Results for crystals of space group R3m: band gap and maximum zone-centre phonon frequency without LO shift

Below are 9 crystals of space group R3m. Their band gap and maximum zone-centre phonon frequency without LO shift come from revPBE+D3(BJ) calculations run in SIESTA.

| crystal | band gap (eV) | max. phonon at Γ, no LO shift (cm⁻¹) |
|---|---|---|
| SrMgTeSe | 2.20 | 251.3 |
| CaMgTeSe | 2.06 | 277.1 |
| GaInP2 | 0.89 | 363.9 |
| ZnSiN2 | 0.84 | 1030.4 |
| Ga2TeSe | 0.31 | 294.8 |
| GaInN2 | 0.25 | 639.8 |
| MgSnN2 | 0.00 | 654.5 |
| GaInSb2 | 0.00 | 215.4 |
| GaInAs2 | 0.00 | 255.3 |

In this table the maximum zone-centre phonon frequency without LO shift and the band gap show no clear relation. For SrMgTeSe the maximum zone-centre phonon frequency without LO shift is 251.3 cm⁻¹ and the band gap 2.20 eV. For GaInAs2 the maximum zone-centre phonon frequency without LO shift is about the same, 255.3 cm⁻¹, but the band gap is 0.00 eV. Split by whether they contain nitrogen, the crystals give mean maximum zone-centre phonon frequencies without LO shift of 774.9 cm⁻¹ (the 3 that do) and 276.3 cm⁻¹ (the rest). The maximum zone-centre phonon frequency without LO shift is highest for ZnSiN2 (1030.4 cm⁻¹) and lowest for GaInSb2 (215.4 cm⁻¹).